The table lists the maximum zone-centre phonon frequency without LO shift and volume per atom of 7 crystals that contain lithium, calculated with SevenNet-0+D3(BJ) in SevenNet 0.13.0.

```
crystal           max. phonon at Γ, no LO shift (cm⁻¹)  volume per atom (Å³)
LiAgAu2I8 (P-1)                                    213                  32.0
LiAgAu2Br8 (P-1)                                   234                  26.2
LiTaO3 (R-3)                                       762                  11.1
LiAgAu2Cl8 (P-1)                                   321                  23.0
Li2CuO2 (Immm)                                     638                   9.6
KLiMn3O6 (C2)                                      582                  12.3
KLiTaNbSe6 (R3)                                    278                  24.2
```

Volume per atom and maximum zone-centre phonon frequency without LO shift broadly run against each other in this set, with a larger volume per atom usually matched by a lower maximum zone-centre phonon frequency without LO shift. The tendency does not hold for LiTaO3 and Li2CuO2. Although LiTaO3 has a larger volume per atom (11.1 Å³, against 9.6 Å³ for Li2CuO2), its maximum zone-centre phonon frequency without LO shift of 762 cm⁻¹ is higher than the 638 cm⁻¹ of Li2CuO2. Among the crystals listed, LiTaO3 has the highest maximum zone-centre phonon frequency without LO shift (762 cm⁻¹) and LiAgAu2I8 the lowest (213 cm⁻¹). Along LiAgAu2Cl8 321 cm⁻¹, LiAgAu2Br8 234 cm⁻¹, LiAgAu2I8 213 cm⁻¹, the maximum zone-centre phonon frequency without LO shift declines consistently as the varying element descends its group.